Results for crystals of three elements: volume per atom and density

Calculations with PBE, performed in VASP, provide the volume per atom and density of the 12 crystals of three elements tabulated below. The column for mean atomic mass requires no calculation, since it is determined by the chemical formula.

| crystal | mean atomic mass (u) | volume per atom (Å³) | density (g/cm³) |
|---|---|---|---|
| Si3C3N8 (Pm) | 16.6 | 8.45 | 3.26 |
| Ca3H2C (P4/mmm) | 22.4 | 16.78 | 2.21 |
| NaCrO2 (R-3m) | 26.7 | 10.36 | 4.29 |
| MnSi4C (F-43m) | 29.9 | 13.66 | 3.63 |
| Al3Ga2P5 (C2) | 37.5 | 20.90 | 2.98 |
| TiAsS3 (R3c) | 43.8 | 19.71 | 3.69 |
| KNa2Rh (P4/mmm) | 47.0 | 30.23 | 2.58 |
| HfSi2B2 (Pn-3m) | 51.3 | 17.36 | 4.90 |
| Al3SiSe4 (I4/mmm) | 53.1 | 20.43 | 4.32 |
| Zn5Se2S3 (P1) | 58.1 | 21.57 | 4.47 |
| Al2InAs3 (I-4m2) | 65.6 | 25.38 | 4.29 |
| ZrNbGe2 (P4/mmm) | 82.3 | 19.33 | 7.07 |

The crystals KNa2Rh and Si3C3N8 mark the two ends of the range in volume per atom, with 30.23 Å³ and 8.45 Å³, respectively. Ordering the crystals by mean atomic mass shows that the volume per atom mostly follows. Those with a higher mean atomic mass usually have a larger volume per atom. A counterexample is provided by ZrNbGe2 and KNa2Rh. The former has the higher mean atomic mass, 82.3 u as opposed to 47.0 u, but the smaller volume per atom, 19.33 Å³ as opposed to 30.23 Å³.

Volumes obtained with PBE tend to be slightly larger than measured values, which makes the densities slightly too low.